We calculated the formation energies of 12 crystals that contain titanium with PBE+D3(BJ), running the calculations in GPAW. The table gathers the results. One column needs no calculation at all: the mean atomic mass comes straight from the formula.

| crystal | structure | formation energy (eV/atom) | mean atomic mass (u) |
|---|---|---|---|
| TiPt3Se7S | P3m1 | -0.57 | 101 |
| TiReSe2S2 | P3m1 | -0.70 | 76 |
| TiSnS4 | Cm | -0.91 | 49 |
| Ti2Te2SeS | P3m1 | -0.99 | 77 |
| Hf2TiTe3Se3 | Cm | -1.02 | 114 |
| Ti2NbSe6 | C2/m | -1.02 | 74 |
| TiMo3SeS7 | P3m1 | -1.03 | 53 |
| TiMoS4 | Pm | -1.09 | 45 |
| TiNb2Se2S4 | P-3m1 | -1.14 | 58 |
| TiN | I4/mmm | -1.44 | 31 |
| ZrTi3S8 | P2/m | -1.47 | 41 |
| ZrHfTi2S8 | P3m1 | -1.53 | 52 |

In this table, formation energy and mean atomic mass tend to move in the same direction, with a higher formation energy in most cases pairing with a higher mean atomic mass. The trend breaks for TiReSe2S2 and Hf2TiTe3Se3: TiReSe2S2 has a higher formation energy (-0.70 eV/atom, against -1.02 eV/atom for Hf2TiTe3Se3), but the mean atomic mass of TiReSe2S2 is lower, at 76 u against 114 u. A second case worth looking at involves TiSnS4 and TiNb2Se2S4. Here TiSnS4 has the higher formation energy, with -0.91 eV/atom against -1.14 eV/atom for TiNb2Se2S4. Its mean atomic mass, however, is lower, at 49 u compared with 58 u for TiNb2Se2S4. A mean formation energy of -0.92 eV/atom for the 7 crystals that contain selenium stands against -1.29 eV/atom for all the others. Hf2TiTe3Se3 and TiMo3SeS7 have nearly the same formation energy, -1.02 eV/atom and -1.03 eV/atom, but clearly different mean atomic mass: 114 u against 53 u.